Here are 9 films that contain calcium together with their ionisation energy, minimum direct gap and mean nearest-neighbour distance. These values are calculated, not measured: the method is r2SCAN, and the program is VASP 6.6.1.

| crystal | crystal structure | film | ionisation energy (eV) | minimum direct gap (eV) | mean nearest-neighbour distance (Å) |
|---|---|---|---|---|---|
| CaAs(10-10) | P-62m | 4.5 Å | 2.8 | 0.408 | 2.6845 |
| Ca2AuBi(110) | Heusler | 5.3 Å | 3.3 | 0.697 | 3.0575 |
| CaLaAlO4(100) | I4mm | 5.6 Å | 4.0 | 2.460 | 2.0119 |
| CaAgAs(11-20) | P6_3/mmc | 8.8 Å | 4.0 | 0.496 | 2.6938 |
| Ba2CaMoO6(110) | Fm-3m | 5.9 Å | 4.9 | 3.019 | 2.0979 |
| Ca2PbO4(010) | Pbam | 4.9 Å | 5.2 | 2.273 | 2.1810 |
| CaC2(010) | C2/c | 4.1 Å | 6.2 | 3.914 | 1.6513 |
| CaI2(001) | Pnnm | 4.5 Å | 7.1 | 4.707 | 3.0363 |
| CaF2(010) | Pmc2_1 | 4.2 Å | 9.0 | 6.584 | 2.1930 |

Reading down the minimum direct gap column, CaF2(010) has the largest value at 6.584 eV, and CaAs(10-10) has the smallest at 0.408 eV. Comparing the columns, crystals with a larger minimum direct gap mostly have a higher ionisation energy as well. Compare Ca2AuBi(110) and CaAgAs(11-20). Ca2AuBi(110) has the larger minimum direct gap, 0.697 eV against 0.496 eV. But its ionisation energy, 3.3 eV, is lower than the 4.0 eV of CaAgAs(11-20).